Summary of mean nearest-neighbour distance and energy above the bulk for sheets that contain tungsten

Calculations with rev-vdW-DF2, carried out in VASP 6.6.1, provide the mean nearest-neighbour distance and energy above the bulk of the 18 sheets that contain tungsten listed below.

```
crystal,form,mean nearest-neighbour distance (Å),energy above the bulk (J/m²)
NbW3S8,single layer,2.4211,0.440
WMoTeS3,2 layers,2.4578,0.412
PdWO4,2 layers,1.9486,0.344
NbW3SeS7,single layer,2.4280,0.410
WMoO6,3 layers,1.8106,0.309
W2Te3Se,single layer,2.6406,0.369
ReWMo2S8,single layer,2.4044,0.414
WBr2O2,single layer,2.0857,0.111
NbWSe4,2 layers,2.5562,0.416
WMoSe4,single layer,2.5376,0.369
WSe2,2 layers,2.5450,0.366
ReWO6,2 layers,1.8180,0.379
WMo2Se6,single layer,2.5381,0.362
CrWSn2S8,2 layers,2.2989,0.807
W2MoSe2S4,2 layers,2.4380,0.374
WMoSeS3,2 layers,2.4294,0.385
ReW2S6,2 layers,2.4104,0.428
VWS4,2 layers,2.3654,0.432
```

Within this set of crystals, the mean nearest-neighbour distance shows no evident dependence on the energy above the bulk. The energy above the bulk ranges from 0.111 J/m² for WBr2O2 to 0.807 J/m² for CrWSn2S8.